Calculated formation energy and volume per atom of crystals that contain germanium

This table holds 19 crystals that contain germanium. Its columns give the formation energy and volume per atom. All values came from PBE calculations in VASP 6.6.1.

```
crystal       structure  formation energy (eV/atom)  volume per atom (Å³)
ZrHfTiGeO8         Pmmm                       -2.85                 11.58
LaSiGe             P2/c                       -0.67                 23.03
Ho2Ni3Ge2          Pmma                       -0.65                 17.12
Ti2TaPd3Ge3        Amm2                       -0.57                 15.93
PdPtSiGe         Pmc2_1                       -0.52                 15.97
SmYMn4Ge4        P4/mmm                       -0.48                 17.07
Pt2SiGe            P2_1                       -0.42                 16.87
Sr3Fe4Ni2Ge6       Immm                       -0.35                 18.06
Co2PdIrGe4           Pm                       -0.27                 14.89
W5Si7Ge3           Fmm2                       -0.19                 14.20
Co8Ni8Mo6Ge7      Fm-3m                       -0.12                 12.56
SiGe3Sn2N8           C2                       -0.02                 12.45
Al13Co2Ge          Amm2                       -0.01                 15.53
Si5GeSn2             Pm                        0.10                 24.29
Zn2GeAsP           P4mm                        0.10                 20.79
Cr6AuGe4           R-3m                        0.14                 13.89
Si4Ge4SnC3           Cm                        0.39                 17.03
Ru4GeC3             R3m                        0.47                 12.94
Ge2Sn5C3           Imm2                        0.62                 20.95
```

We looked for a link between volume per atom and formation energy. The table showed none that was clear. The volume per atom was largest for Si5GeSn2 (24.29 Å³) and smallest for ZrHfTiGeO8 (11.58 Å³).